## Point defects in crystals that contain barium: computed substitution energy, change in volume per atom and distance to the site's neighbours

The table lists 10 point defects in crystals that contain barium. For each, it gives the substitution energy, change in volume per atom and distance to the site's neighbours. The values were calculated with r2SCAN+D3(BJ) in the unnamed plane-wave code.

| crystal | crystal structure | defect | substitution energy (eV) | change in volume (%) | mean distance to neighbours (Å) |
|---|---|---|---|---|---|
| ThBaBr6 | Pmma | Sc-doped, cell of 32 atoms | 3.8 | −1.14 | 3.0040 |
| BaO | NiAs type | Rb-doped, cell of 36 atoms | 3.9 | 0.31 | 2.9015 |
| BaMgAgGe2 | I-4m2 | In-doped, cell of 45 atoms | 0.4 | 1.08 | 2.8103 |
| BaSi2 | P4_332 | Sn-doped, cell of 48 atoms | 0.0 | 1.31 | 2.6412 |
| BaZn2P2 | I4/mmm | Se-doped, cell of 25 atoms | −0.3 | 1.01 | 2.6312 |
| BaSrTa2O6 | P4/mmm | Cl-doped, cell of 40 atoms | 5.2 | 2.72 | 2.3270 |
| Ba2LaTaO6 | R-3 | Mo-doped, cell of 40 atoms | 4.1 | −0.46 | 1.9779 |
| BaTiO3 | P4mm | W-doped, cell of 40 atoms | 3.7 | −0.50 | 1.9474 |
| Ba3Nb2O8 | R-3m | Hf-doped, cell of 26 atoms | 2.1 | 0.96 | 1.9326 |
| Ba2ZnMoO6 | Fm-3m | N-doped, cell of 40 atoms | 5.1 | 0.37 | 1.9160 |

Substitution energy and change in volume per atom showed no clear relation in this table. The change in volume per atom ranged from −1.14 % for Sc-doped ThBaBr6 to 2.72 % for Cl-doped BaSrTa2O6. By substitution energy, Cl-doped BaSrTa2O6 and N-doped Ba2ZnMoO6 were almost twins, with 5.2 eV and 5.1 eV. By change in volume per atom they were not, with 2.72 % and 0.37 %.

We treated neutral defects only. The energies refer to exchange of atoms with the pure elements.